# Data for gold-doped crystals: calculated maximum atomic spin moment and maximum gap near the Fermi level

This table collects calculated maximum atomic spin moment and maximum gap near the Fermi level for 8 gold-doped crystals. The method throughout is mBJ, and the program is VASP. All structures were first relaxed with r2SCAN. Only then were the listed properties calculated, with a different method.

```
crystal   crystal structure                      defect  max. spin moment of an atom (μB)  max. gap near the Fermi level (eV)
Al2O3                  R-3c  Au-doped, cell of 40 atoms                              0.91                                 3.4
Mg2Sn3O8             P6_3mc  Au-doped, cell of 26 atoms                              0.60                                 0.8
TiO2               I4_1/amd  Au-doped, cell of 30 atoms                              0.40                                 1.0
MgHgSe2                P3m1  Au-doped, cell of 36 atoms                              0.26                                 0.8
ZnSiO3                  R-3  Au-doped, cell of 40 atoms                              0.57                                 3.1
AlCuO2                 R-3m  Au-doped, cell of 28 atoms                              0.77                                 1.3
CdS               rock salt  Au-doped, cell of 32 atoms                              0.31                                 0.5
Mg3ZnO4                C2/m  Au-doped, cell of 32 atoms                              0.52                                 1.6
```

Of the crystals listed, Au-doped Al2O3 has the largest maximum gap near the Fermi level, at 3.4 eV, and Au-doped CdS has the smallest maximum gap near the Fermi level, at 0.5 eV. The maximum atomic spin moment and the maximum gap near the Fermi level tend to go together here. Where the maximum atomic spin moment is larger, the maximum gap near the Fermi level is mostly larger as well. Au-doped Mg2Sn3O8 and Au-doped Mg3ZnO4 show an exception. The maximum atomic spin moment is larger for Au-doped Mg2Sn3O8 (0.60 μB, against 0.52 μB for Au-doped Mg3ZnO4), yet the maximum gap near the Fermi level of Au-doped Mg2Sn3O8 is smaller: 0.8 eV against 1.6 eV.